Collected here are the bulk modulus and effective hole mass of 8 crystals of three elements, as obtained from PBEsol calculations in GPAW.

| crystal | structure | bulk modulus (GPa) | hole mass (mₑ) |
|---|---|---|---|
| HfPtSi | half-Heusler | 175.0 | 0.440 |
| YNiSb | half-Heusler | 102.1 | 0.259 |
| Al3SbAs2 | I-4m2 | 65.2 | 0.206 |
| Al2GaSb3 | Imm2 | 53.9 | 0.132 |
| KAgCl2 | P4/mmm | 33.1 | 0.781 |
| RbBiTe2 | P6_3/mmc | 27.5 | 1.142 |
| Cs2NaBr3 | P-3m1 | 14.3 | 1.318 |
| Cs2NaI3 | P-3m1 | 11.7 | 1.131 |

The bulk modulus spans from 11.7 GPa for Cs2NaI3 up to 175.0 GPa for HfPtSi. On the whole, a larger effective hole mass goes with a lower bulk modulus in this table. HfPtSi and Al2GaSb3 run against this tendency: the effective hole mass of HfPtSi is larger (0.440 mₑ against 0.132 mₑ), yet its bulk modulus is higher (175.0 GPa against 53.9 GPa).